# Calculated outward shift of the neighbours and defect formation energy of point defects in crystals that contain gallium

Calculations with PET-OMat-S in UPET yielded the outward shift of the neighbours and defect formation energy of 9 point defects in crystals that contain gallium, which are listed below.

| crystal | crystal structure | defect | mean outward shift of neighbours (Å) | defect formation energy (eV) |
|---|---|---|---|---|
| Al3Ga4Sb7 | R3m | Ga-on-Sb antisite (site 7 of 7), cell of 42 atoms | -0.1 | 1.53 |
| Al7GaSb4As4 | Cm | As-on-Sb antisite (site 2 of 4), cell of 32 atoms | -0.1 | -0.64 |
| Ga3AlAs4 | Pmm2 | As vacancy (next to 4 Ga), cell of 31 atoms | -0.1 | 3.01 |
| Al2GaN3 | P6_3mc | N vacancy (next to 1 Al and 3 Ga), cell of 47 atoms | 0.0 | 3.07 |
| AlGaCu2Se4 | I-4 | Ga-on-Al antisite, cell of 32 atoms | 0.0 | 0.61 |
| MnGa2S4 | I-4 | Ga vacancy (site 1 of 2), cell of 34 atoms | 0.0 | 3.83 |
| ScAl2GaO6 | R3 | Sc-on-Ga antisite, cell of 40 atoms | 0.1 | -4.07 |
| Ga2AsP | P-4m2 | Ga-on-P antisite, cell of 32 atoms | 0.1 | 2.18 |
| AlGa5As6 | P3m1 | As-on-Ga antisite (site 5 of 5), cell of 36 atoms | 0.1 | 1.85 |

The outward shift of the neighbours and the defect formation energy appear to be unrelated in this table. Of all entries, the Ga vacancy in MnGa2S4 shows the highest defect formation energy, 3.83 eV, and the Sc-on-Ga antisite in ScAl2GaO6 the lowest, -4.07 eV. All defects are neutral, and their energies refer to the exchange of atoms with the pure elements.